The table below lists the formation energy, density and mean nearest-neighbour distance of 12 crystals that contain lanthanum, as calculated with PBE in the unnamed code.

| crystal | formation energy (eV/atom) | density (g/cm³) | mean nearest-neighbour distance (Å) |
|---|---|---|---|
| La5Pb3 (P6_3/mcm) | -0.562 | 7.7 | 3.342 |
| La3Mg3GaTl2 (P-6) | -0.416 | 6.4 | 3.083 |
| La3Mg3Ga2Tl (P-6) | -0.442 | 5.7 | 3.065 |
| La7Pt3 (P6_3mc) | -0.772 | 8.4 | 2.981 |
| La3Ga2TlPd3 (P-6) | -0.620 | 8.5 | 2.914 |
| LaNi2SiBi (I4mm) | -0.559 | 8.4 | 2.542 |
| LaOs4P12 (Im-3) | -0.645 | 7.8 | 2.385 |
| Ba2LaTaO6 (P4/mmm) | -2.835 | 6.7 | 2.287 |
| Sr2LaNbO6 (P4/mmm) | -2.681 | 5.1 | 2.269 |
| LaCuMo2O6 (P4/mmm) | -1.838 | 6.6 | 2.126 |
| NaSrLaTi4PbO12 (P-42m) | -2.859 | 5.8 | 2.095 |
| BaLaCo2O6 (P4/mmm) | -1.945 | 6.9 | 2.091 |

Crystals with a higher formation energy tend, on the whole, to have a larger mean nearest-neighbour distance as well. An exception is La3Mg3Ga2Tl compared with La5Pb3: its formation energy is higher, -0.442 eV/atom against -0.562 eV/atom, yet its mean nearest-neighbour distance, 3.065 Å, is smaller than the 3.342 Å of La5Pb3. For La5Pb3 and LaNi2SiBi the formation energy is nearly identical (-0.562 eV/atom and -0.559 eV/atom), while the mean nearest-neighbour distance differs noticeably (3.342 Å and 2.542 Å). With PBE, the calculated volume is usually a little larger than the measured one, which makes the density slightly too low.